The defect formation energy and maximum shift of a host atom of 8 point defects in crystals that contain sulfur were calculated with SevenNet-l3i5+D3(BJ), using SevenNet, and are collected in the table.

| crystal | crystal structure | defect | defect formation energy (eV) | max. shift of a host atom (Å) |
|---|---|---|---|---|
| LiScS2 | P3m1 | Sc-on-Li antisite (4-fold site), cell of 36 atoms | 0.043 | 0.26 |
| WMo3S8 | Pmm2 | W-on-Mo antisite (site 1 of 3), cell of 24 atoms | 0.093 | 0.02 |
| MoSeS | P3m1 | Se vacancy (site 3 of 4), cell of 35 atoms | 2.267 | 0.08 |
| Be3CS | P3m1 | O interstitial, −1.2% biaxial strain in the (0001) plane, cell of 36 atoms | -1.527 | 0.79 |
| AlGaAg2S4 | I-4 | S vacancy, cell of 31 atoms | 2.678 | 1.14 |
| Hf2TiS6 | P-3m1 | Hf-on-Ti antisite, cell of 36 atoms | -0.971 | 0.08 |
| Zn4Hg2SeS5 | R3m | Hg vacancy (next to 3 S and 1 Se), cell of 35 atoms | 1.775 | 0.40 |
| HfSeS | – | Se vacancy, sheet, cell of 35 atoms | 2.223 | 0.35 |

Of all the entries, the S vacancy in AlGaAg2S4 has the highest defect formation energy, at 2.678 eV. The lowest is that of the O interstitial in Be3CS, at -1.527 eV. The defect formation energy and the maximum shift of a host atom appear unrelated for these crystals. The defects carry no charge, and the atoms added or removed are exchanged with the pure elements.